Computed values of effective electron mass and minimum optical phonon frequency for crystals of space group P2/m

Calculations with PBEsol in VASP 6.6.1 gave the effective electron mass and minimum optical phonon frequency of 12 crystals of space group P2/m, which are collected in this table.

```
crystal     electron mass (mₑ)  min. optical phonon at Γ (cm⁻¹)
YSc2GaN4                 0.209                              -88
NaLi2F3                  0.720                              -55
MgGaSe2I                 0.139                               34
MgAlSe2I                 0.164                               39
NaMgHI2                  0.477                               40
NaMgHCl2                 0.442                               50
AlInCu2O4                0.565                               54
NaMgHBr2                 0.363                               58
BaSrSb4O12               0.407                               61
Y5InN6                   0.225                               90
Mg6SO5                   0.314                              112
YSc2InN4                 0.266                              113
```

Sorting the crystals by effective electron mass did not bring the minimum optical phonon frequencies into any clear order. Of the crystals in the table, 3 contain indium. Their minimum optical phonon frequency averaged 86 cm⁻¹, whereas the others averaged 28 cm⁻¹.

Negative entries in the phonon table denoted imaginary frequencies. Their presence indicated that the structure was not stable in the form computed.